Calculations with r2SCAN, performed in VASP 6.6.1, provide the formation energies of the 14 crystals that contain tungsten tabulated below. Mean atomic masses are also listed. They follow from the formula of each crystal rather than from the calculations.

| crystal | mean atomic mass (u) | formation energy (eV/atom) |
|---|---|---|
| WS2O (P6/mmm) | 65.99 | -0.832 |
| Ta3WSi8 (C2) | 79.28 | -0.107 |
| HfTaW2Si4 (Pm) | 104.93 | -0.262 |
| PtW2 (fluorite) | 187.59 | 0.916 |
| PtW3 (Cu3Au type) | 186.65 | 0.025 |
| Ta2W4C5N (Cm) | 97.61 | -0.343 |
| Ta2NbWO8 (P-1) | 63.89 | -2.613 |
| Ni2Pt2W (C2/m) | 138.28 | -0.212 |
| W2S3O3 (C2/m) | 63.98 | -1.205 |
| WSiGe (Amm2) | 94.85 | -0.061 |
| HfWCN (R3m) | 97.09 | -0.817 |
| VWO4 (P2_1) | 49.80 | -2.372 |
| PtRu2W (Amm2) | 145.26 | -0.075 |
| VW3 (Cmmm) | 150.62 | -0.060 |

The data suggest that mean atomic mass and formation energy are linked, in the sense that a higher formation energy is mostly found together with a higher mean atomic mass. The trend does not hold for all pairs. The mean atomic mass of HfTaW2Si4 is higher than that of WSiGe (104.93 u against 94.85 u), but its formation energy is lower (-0.262 eV/atom against -0.061 eV/atom). The crystals PtW2 and Ta2NbWO8 mark the two ends of the range in formation energy, with 0.916 eV/atom and -2.613 eV/atom, respectively. A comparison of group means shows that the 4 crystals that contain oxygen average -1.756 eV/atom in formation energy, and the others -0.100 eV/atom.